For 13 crystals of space group P-3m1 that contain nitrogen, the lattice parameter a and minimum optical phonon frequency were calculated with LDA using SIESTA 5.4.2, and the results are collected in the following table.

```
crystal	a (Å)	min. optical phonon at Γ (cm⁻¹)
YSc2N3	3.231	157
YIn5N6	3.315	64
ZrMoN2	2.927	182
ZrTi2N3	3.044	175
HfMoN2	2.908	160
NbMoN2	2.858	203
TiMoN2	2.818	241
TiVN2	2.812	251
Ti3CN2	2.979	193
TaVN2	2.806	224
AlMoN2	2.810	239
VWN2	2.770	215
BSbN2	2.846	17
```

The minimum optical phonon frequency and the lattice parameter a tend to move in opposite directions: most crystals with a higher minimum optical phonon frequency have a smaller lattice parameter a. Not every pair follows this rule. With 175 cm⁻¹ against 17 cm⁻¹, ZrTi2N3 has a higher minimum optical phonon frequency than BSbN2, but its lattice parameter a is larger: 3.044 Å compared with 2.846 Å.